### A table of maximum atomic spin moment, density of states near the Fermi level and formation energy for crystals that contain nickel

For this table we took 11 crystals that contain nickel and ran PBEsol calculations in Quantum ESPRESSO 7.5 to get their maximum atomic spin moment, density of states near the Fermi level and formation energy. Unlike the other columns, the mean atomic mass needed no calculation, since the formula fixed it.

```
crystal             max. spin moment of an atom (μB)  mean atomic mass (u)  DOS within 0.2 eV of the Fermi level (states/eV per atom)  formation energy (eV/atom)
MnNi2Sb (Heusler)                              3.451                 73.52                                                      0.546                       -0.10
MnFeNi5Pt (Pmmm)                               3.243                 74.92                                                      0.705                       -0.13
MnAlNi2 (Heusler)                              3.215                 49.83                                                      0.656                       -0.37
Mn3NiN (P4/mmm)                                2.731                 47.50                                                      0.940                       -0.13
FeCo2Ni (I-4m2)                                2.602                 58.10                                                      0.821                       -0.02
FeNi (P4/mmm)                                  2.591                 57.27                                                      0.612                       -0.06
Sr2MnNiO6 (P4/mmm)                             2.048                 38.49                                                      0.764                       -1.99
Co2Ni (I4/mmm)                                 1.709                 58.85                                                      1.097                        0.01
Ni2Pd (P6_3/mmc)                               0.797                 74.60                                                      1.948                        0.19
Ni5Pt (C2/m)                                   0.764                 81.42                                                      1.601                       -0.01
AlNi6Au (P4/mmm)                               0.386                 72.01                                                      1.154                       -0.16
```

Of all the crystals, MnNi2Sb had the largest maximum atomic spin moment, 3.451 μB, and AlNi6Au had the smallest maximum atomic spin moment, 0.386 μB. We saw density of states near the Fermi level run against maximum atomic spin moment in the main, so that a larger maximum atomic spin moment usually went with a lower density of states near the Fermi level. MnFeNi5Pt and FeNi were among the cases that broke the trend. With 3.243 μB, MnFeNi5Pt had a maximum atomic spin moment that was larger than the 2.591 μB of FeNi, and still its density of states near the Fermi level of 0.705 states/eV per atom was higher than the 0.612 states/eV per atom of FeNi. Among the 5 crystals that contain manganese, the average maximum atomic spin moment was 2.938 μB, against 1.475 μB among all the others.